## Fermi velocity, density and density of states near the Fermi level of crystals that contain molybdenum

Here we look at 11 crystals that contain molybdenum. The table shows their Fermi velocity, density and density of states near the Fermi level. We calculated these values with revTPSS, using VASP 6.6.1.

| crystal | structure | mean Fermi velocity (×10⁵ m/s) | density (g/cm³) | DOS within 0.2 eV of the Fermi level (states/eV per atom) |
|---|---|---|---|---|
| TaMoN2 | P-6m2 | 4.8 | 12.089 | 0.46 |
| RuMo | CsCl type | 3.7 | 11.079 | 1.78 |
| AlMo | Cmmm | 6.2 | 6.778 | 0.55 |
| HfMoN2 | P4/mmm | 5.1 | 11.614 | 0.63 |
| TiMo | P4/mmm | 4.1 | 7.476 | 1.24 |
| TiAlWMo | F-43m | 2.5 | 9.556 | 1.02 |
| MoSiN2 | P4/mmm | 6.0 | 6.404 | 0.55 |
| NbWMo2 | P2/m | 7.4 | 12.123 | 0.46 |
| MoB | Cmcm | 5.9 | 8.643 | 0.45 |
| MnMo | CsCl type | 3.7 | 9.637 | 1.33 |
| AlMoN2 | P-3m1 | 6.3 | 6.781 | 0.29 |

We looked for a connection between the Fermi velocity and the density. In this table, none is clearly visible. The table contains 3 crystals that contain aluminium. For these, the mean density comes to 7.705 g/cm³. For all others it comes to 9.883 g/cm³.